**Computed shear modulus, longitudinal speed of sound and elastic constant C12 for a set of crystals of three elements**

For 10 crystals of three elements, the shear modulus, longitudinal speed of sound and elastic constant C12 were calculated with PET-OMAD-S in UPET 0.3.1 and are given in the table.

```json
[
  {"crystal": "Ti3MoN4", "structure": "P-6m2", "shear modulus (GPa)": 201, "longitudinal speed of sound (km/s)": 9.177, "C12 (GPa)": 122},
  {"crystal": "Zr5SiN8", "structure": "F-43m", "shear modulus (GPa)": 103, "longitudinal speed of sound (km/s)": 7.950, "C12 (GPa)": 160},
  {"crystal": "TiNbAl10", "structure": "R-3", "shear modulus (GPa)": 67, "longitudinal speed of sound (km/s)": 7.150, "C12 (GPa)": 46},
  {"crystal": "NaHF2", "structure": "I4/mcm", "shear modulus (GPa)": 19, "longitudinal speed of sound (km/s)": 4.912, "C12 (GPa)": 41},
  {"crystal": "TaInNi2", "structure": "Heusler", "shear modulus (GPa)": 54, "longitudinal speed of sound (km/s)": 4.614, "C12 (GPa)": 168},
  {"crystal": "CuSbS2", "structure": "R-3m", "shear modulus (GPa)": 22, "longitudinal speed of sound (km/s)": 4.472, "C12 (GPa)": 72},
  {"crystal": "Al4InSb5", "structure": "R3m", "shear modulus (GPa)": 27, "longitudinal speed of sound (km/s)": 4.320, "C12 (GPa)": 31},
  {"crystal": "ZnNiAu2", "structure": "P4/mmm", "shear modulus (GPa)": 50, "longitudinal speed of sound (km/s)": 3.878, "C12 (GPa)": 129},
  {"crystal": "MgCd2Te3", "structure": "P3m1", "shear modulus (GPa)": 12, "longitudinal speed of sound (km/s)": 3.245, "C12 (GPa)": 31},
  {"crystal": "NaBiSe2", "structure": "R-3m", "shear modulus (GPa)": 21, "longitudinal speed of sound (km/s)": 3.240, "C12 (GPa)": 20}
]
```

Crystals with a higher shear modulus mostly have a higher elastic constant C12 as well. Ti3MoN4 and TaInNi2 do not fit. The shear modulus is higher for Ti3MoN4 (201 GPa against 54 GPa), while the elastic constant C12 of Ti3MoN4 is lower (122 GPa against 168 GPa). Elastic constant C12 ranges from 20 GPa for NaBiSe2 to 168 GPa for TaInNi2.